### Calculated density and mean nearest-neighbour distance for crystals that contain chromium

For 9 crystals that contain chromium, the density and mean nearest-neighbour distance were calculated with MACE-MPA-0 in MACE and are given in the table. Unlike the other values, the mean atomic mass is obtained from the formula alone.

```
crystal             density (g/cm³)  mean atomic mass (u)  mean nearest-neighbour distance (Å)
Cr2CuO4 (spinel)               5.16                    33                               1.9950
CrAl3 (Cu3Au type)             3.74                    33                               2.7520
CrAgTe2 (R3m)                  6.44                   104                               2.7588
ScCrMo2 (P2/m)                 7.66                    72                               2.6530
Hf4Cr2BN (P-3m1)              11.04                   105                               2.4290
Nb2Cr2CN (P4mm)                7.58                    53                               2.0304
CrWO6 (Amm2)                   5.00                    41                               1.7325
CrMoC2S2 (P2/m)                4.89                    39                               2.0535
CrN (rock salt)                6.33                    33                               2.0529
```

The density ranges from 3.74 g/cm³ for CrAl3 to 11.04 g/cm³ for Hf4Cr2BN. The density mostly increases along with the mean atomic mass. An exception is CrWO6: its mean atomic mass is higher than that of CrN (41 u against 33 u), yet its density is lower (5.00 g/cm³ against 6.33 g/cm³). A volume per atom of 13.785 Å³ is found for CrWO6, compared with 8.652 Å³ for CrN. This difference outweighs the higher mean atomic mass of CrWO6, and so CrWO6 is the less dense of the two. Despite almost equal values of mean atomic mass, 104 u for CrAgTe2 and 105 u for Hf4Cr2BN, the density is 6.44 g/cm³ for the one and 11.04 g/cm³ for the other. For the 3 crystals that contain nitrogen, the density averages 8.32 g/cm³. The remaining crystals average 5.48 g/cm³.